This table holds maximum zone-centre phonon frequency without LO shift, volume per atom and formation energy of 11 crystals of space group P6_222, all worked out by calculation in MACE with MACE-MPA-0.

| crystal | max. phonon at Γ, no LO shift (cm⁻¹) | volume per atom (Å³) | formation energy (eV/atom) |
|---|---|---|---|
| SiO2 | 1162 | 13.98 | −2.969 |
| CaTeO4 | 795 | 19.01 | −1.829 |
| CaSeO4 | 849 | 17.20 | −1.822 |
| GeO2 | 933 | 16.77 | −1.737 |
| Mg2Pd | 266 | 19.30 | −0.519 |
| LaAl2P | 384 | 21.76 | −0.444 |
| VGa2 | 228 | 15.04 | −0.128 |
| LaAl2C | 493 | 17.24 | −0.023 |
| Mg2Co | 282 | 17.17 | 0.035 |
| MoPb2 | 130 | 22.56 | 0.749 |
| WPb2 | 126 | 22.19 | 1.097 |

The lowest formation energy is that of SiO2, −2.969 eV/atom. The highest is that of WPb2, 1.097 eV/atom. On the whole, the formation energy is lower where the maximum zone-centre phonon frequency without LO shift is higher. One exception: LaAl2C has a higher maximum zone-centre phonon frequency without LO shift than Mg2Pd, 493 cm⁻¹ against 266 cm⁻¹, but a higher formation energy, −0.023 eV/atom against −0.519 eV/atom. A further exception is GeO2 against CaTeO4. Its maximum zone-centre phonon frequency without LO shift is higher, 933 cm⁻¹ to 795 cm⁻¹, but its formation energy, −1.737 eV/atom, is higher than the −1.829 eV/atom of CaTeO4. Mean formation energy: −2.089 eV/atom for the 4 crystals that contain oxygen, 0.110 eV/atom for the rest.